Calculations with r2SCAN+rVV10 in the unnamed code provided the mean nearest-neighbour distance and maximum atomic spin moment of the 8 films that contain oxygen collected in the following table.

| crystal | crystal structure | film | mean nearest-neighbour distance (Å) | max. spin moment of an atom (μB) |
|---|---|---|---|---|
| Co2As2O7(110) | C2/m | 9.9 Å | 1.74 | 2.7 |
| NiAsO4(110) | I4_1md | 13.2 Å | 1.80 | 1.0 |
| MgVO3(010) | Cmcm | 5.1 Å | 1.81 | 0.8 |
| NbNiO4(010) | P2/c | 10.9 Å | 1.88 | 1.6 |
| Ru3W3S2O10(100) | – | 10 Å, S at the surface | 1.97 | 0.5 |
| InMoO4(010) | Cmmm | 6.8 Å | 1.98 | 0.7 |
| Ru3W3Se2O10(100) | – | 10 Å, Se at the surface | 1.99 | 0.5 |
| Sr2FeO3(010) | Immm | 7.6 Å | 2.12 | 3.4 |

The maximum atomic spin moment does not follow the mean nearest-neighbour distance in any recognizable way across the crystals listed.